Table of entropy at 298 K and shear modulus for crystals that contain tin

Below are 18 crystals that contain tin with their entropy at 298 K and shear modulus, all computed with PBEsol using VASP.

```
crystal                entropy at 298 K (J/(K·mol of atoms))  shear modulus (GPa)
Ge5Sn (I-4m2)                                          35.16                   39
ZrTi3Ni4Sn4 (P-43m)                                    29.45                   74
HfNi2Sn (Heusler)                                      39.24                   55
HfTi3Ni4Sn4 (P-43m)                                    29.91                   76
Si3SnO8 (Cmmm)                                         11.17                  161
LiAlSn (half-Heusler)                                  29.73                   33
KSnSb (P6_3mc)                                         46.92                   13
Si2SnPbO8 (Cmmm)                                       15.74                  107
Hf3TiNi4Sn4 (P-43m)                                    32.05                   81
ZnSnP2 (I-42d)                                         29.91                   41
ZrHfNi2Sn2 (P-4m2)                                     31.99                   82
Ti2Sn (P6_3/mmc)                                       31.78                   65
SiSn3O8 (Immm)                                         16.37                   90
SnPb3Te4 (Pm-3m)                                       53.84                   28
KSnAs (P6_3mc)                                         42.71                   17
SnPbTeSe (R3m)                                         50.49                   30
Mg4Cu4Sn3Sb (P-43m)                                    34.20                   39
KSnBi (P6_3mc)                                         50.68                   12
```

No crystal in the table exceeds Si3SnO8 in shear modulus (161 GPa), and none falls below KSnBi (12 GPa). On the whole, the entropy at 298 K is lower for crystals whose shear modulus is higher. An exception: Hf3TiNi4Sn4 has a higher shear modulus than LiAlSn (81 GPa against 33 GPa), yet its entropy at 298 K is higher (32.05 J/(K·mol of atoms) against 29.73 J/(K·mol of atoms)). In the series KSnAs 17 GPa, KSnSb 13 GPa, KSnBi 12 GPa, where one element moves down its group, the shear modulus falls at each step. If the table is split, the 3 crystals that contain silicon come to a mean shear modulus of 119 GPa, the rest to 46 GPa.